Crystals that contain tellurium: mean nearest-neighbour distance, density and formation energy

For 9 crystals that contain tellurium, we compute the mean nearest-neighbour distance, density and formation energy with rVV10, using the unnamed plane-wave code, and collect the results in the table below.

```json
[
  {"crystal": "SnSb2Te4 (R-3m)", "mean nearest-neighbour distance (Å)": 3.123, "density (g/cm³)": 6.1, "formation energy (eV/atom)": -0.1764},
  {"crystal": "Pt3TeSe5 (R3)", "mean nearest-neighbour distance (Å)": 2.593, "density (g/cm³)": 9.0, "formation energy (eV/atom)": -0.3450},
  {"crystal": "Te2C (Pnma)", "mean nearest-neighbour distance (Å)": 1.934, "density (g/cm³)": 4.4, "formation energy (eV/atom)": 1.0808},
  {"crystal": "Hf2Te3Se (P3m1)", "mean nearest-neighbour distance (Å)": 2.866, "density (g/cm³)": 7.5, "formation energy (eV/atom)": -0.7353},
  {"crystal": "GeBi2Te2Se2 (R-3m)", "mean nearest-neighbour distance (Å)": 2.998, "density (g/cm³)": 7.1, "formation energy (eV/atom)": -0.0686},
  {"crystal": "WTe2 (Pa-3)", "mean nearest-neighbour distance (Å)": 2.783, "density (g/cm³)": 9.4, "formation energy (eV/atom)": 0.4704},
  {"crystal": "In5SbTe7Se2 (P3m1)", "mean nearest-neighbour distance (Å)": 2.973, "density (g/cm³)": 6.2, "formation energy (eV/atom)": -0.2478},
  {"crystal": "TaW3Te4Se4 (P3m1)", "mean nearest-neighbour distance (Å)": 2.660, "density (g/cm³)": 8.9, "formation energy (eV/atom)": -0.2497},
  {"crystal": "Re3WTe3Se5 (P3m1)", "mean nearest-neighbour distance (Å)": 2.626, "density (g/cm³)": 9.0, "formation energy (eV/atom)": 0.0248}
]
```

- Te2C has the highest formation energy in the table (1.0808 eV/atom), and Hf2Te3Se has the lowest formation energy (-0.7353 eV/atom).
- We find no clear connection between the formation energy and the mean nearest-neighbour distance of these crystals.
- The 6 crystals that contain selenium have a mean formation energy of -0.2703 eV/atom, while the others average 0.4583 eV/atom.